## Density of states near the Fermi level, density and formation energy of crystals of space group P4/nmm that contain arsenic

For 12 crystals of space group P4/nmm that contain arsenic we calculated the density of states near the Fermi level, density and formation energy with PBE, using VASP, and the results are collected in the table below. The mean atomic mass listed in the table is taken from the formula rather than from the calculations.

| crystal | mean atomic mass (u) | DOS within 0.2 eV of the Fermi level (states/eV per atom) | density (g/cm³) | formation energy (eV/atom) |
|---|---|---|---|---|
| LaRh2As2 | 98.9 | 0.697 | 8.70 | -0.9690 |
| SrPt2As2 | 125.5 | 0.628 | 10.15 | -0.7573 |
| ZrCuSiAs | 64.4 | 0.183 | 6.54 | -0.6223 |
| GdCuAs2 | 92.7 | 0.264 | 7.98 | -0.8368 |
| FeSbAsS | 71.1 | 0.633 | 5.84 | 0.1698 |
| YAuAs2 | 108.9 | 0.323 | 8.79 | -0.7466 |
| YCuAs2 | 75.6 | 0.257 | 6.62 | -0.8283 |
| CeAsS | 82.4 | 1.789 | 6.24 | -1.5639 |
| LaZn2GaAs | 82.9 | 0.303 | 6.71 | -0.5111 |
| LaZn2InAs | 91.9 | 0.392 | 6.81 | -0.4451 |
| Cu2As | 67.3 | 0.358 | 7.73 | 0.0148 |
| LaNiIrAs2 | 107.9 | 0.525 | 9.72 | -0.8331 |

SrPt2As2 stands out with the highest density, 10.15 g/cm³, whereas the lowest value, 5.84 g/cm³, is found for FeSbAsS. The density tends to follow the mean atomic mass, being higher for most crystals whose mean atomic mass is higher.

A counterexample is CeAsS, whose mean atomic mass (82.4 u) is higher than that of Cu2As (67.3 u) but whose density (6.24 g/cm³) is lower than the value for Cu2As (7.73 g/cm³). CeAsS has heavier atoms than Cu2As, yet it is less dense. The reason is the volume per atom, 21.920 Å³ for CeAsS against 14.468 Å³ for Cu2As, because density is the mean atomic mass divided by that volume.